For each of 11 crystals of space group R-3m, the table gives the shear modulus, effective electron mass and elastic constant C44, computed with PBEsol using the unnamed code.

```
crystal      shear modulus (GPa)  electron mass (mₑ)  C44 (GPa)
HfSi5N8                      190                0.45      178.9
Ga4InN5                      134                0.23      122.4
Zn2GaIn3O8                    64                0.19       59.5
Mg8TeSe4S3                    45                0.29       45.4
NaAsSe2                       28                0.14       25.5
BaSrMn2F12                    24                4.65       23.4
MgSn3C4N8                     25                0.56       20.3
YCuO2                         36                0.64       14.1
Cs2Ge2O3                      21                0.26       10.2
Cs4HfGeCl12                    6                1.08        5.4
Cs3K2AgSb2                     8                0.19        5.1
```

On the whole, crystals with a higher elastic constant C44 also have a higher shear modulus, though the rule is not strict. One pair that breaks the pattern is BaSrMn2F12 and YCuO2. Although BaSrMn2F12 has a higher elastic constant C44 (23.4 GPa, compared with 14.1 GPa for YCuO2), its shear modulus is lower (24 GPa, compared with 36 GPa). The 3 crystals that contain nitrogen have a mean elastic constant C44 of 107.2 GPa, against 23.6 GPa for the rest.